Substitution energy and distance to the site's neighbours for a set of point defects in crystals that contain tellurium

The table below lists the substitution energy and distance to the site's neighbours of 8 point defects in crystals that contain tellurium, all calculated with r2SCAN in GPAW 26.7.0.

```
crystal     crystal structure                      defect  substitution energy (eV)  mean distance to neighbours (Å)
Zn4TeSe3                P-43m   S-doped, cell of 32 atoms                     -0.97                            2.349
Hf2Sn2TeS7                 Cm  Sb-doped, cell of 24 atoms                      4.41                            2.617
ScCuTeS                  Pmm2  Pb-doped, cell of 32 atoms                      4.25                            2.696
RhTe2                    Pa-3   I-doped, cell of 24 atoms                      0.70                            2.897
Li2Cu2TeSe               P4mm  Br-doped, cell of 24 atoms                      0.36                            2.912
In2PTe                   R-3m  Se-doped, cell of 28 atoms                     -0.85                            2.922
Ge2SnTe3                   Cm  Bi-doped, cell of 24 atoms                      0.81                            3.202
AgBiTe2                  R-3m   I-doped, cell of 28 atoms                     -0.05                            3.246
```

We find no clear pattern linking the distance to the site's neighbours to the substitution energy in this set. The largest distance to the site's neighbours in the table belongs to I-doped AgBiTe2, at 3.246 Å, and the smallest to S-doped Zn4TeSe3, at 2.349 Å.